The following data cover 8 crystals that contain strontium. Their minimum optical phonon frequency, mean nearest-neighbour distance and transverse speed of sound were calculated with PET-OMAD-S, using UPET 0.3.1.

```
crystal	structure	min. optical phonon at Γ (cm⁻¹)	mean nearest-neighbour distance (Å)	transverse speed of sound (km/s)
Sr2InTlCd4	R-3m	35	3.2019	1.1
SrZn2Ag2	I4/mmm	54	2.7167	1.5
Sr2Hg	I4/mmm	72	3.3838	1.6
SrCl2	Pnnm	46	2.8656	1.9
Sr5Ge3H	I4/mcm	29	2.6820	2.2
SrHfC3N6	R3	88	1.4349	2.3
SrCuP	P6_3/mmc	95	2.6141	3.1
SrB6	Pm-3m	209	1.8901	5.8
```

The minimum optical phonon frequency ranges from 29 cm⁻¹ for Sr5Ge3H to 209 cm⁻¹ for SrB6. There is a general tendency for a higher minimum optical phonon frequency to be accompanied by a higher transverse speed of sound. The tendency does not hold for SrZn2Ag2 and Sr5Ge3H. Here the crystal with the higher minimum optical phonon frequency, SrZn2Ag2 (54 cm⁻¹ against 29 cm⁻¹), has the lower transverse speed of sound (1.5 km/s against 2.2 km/s).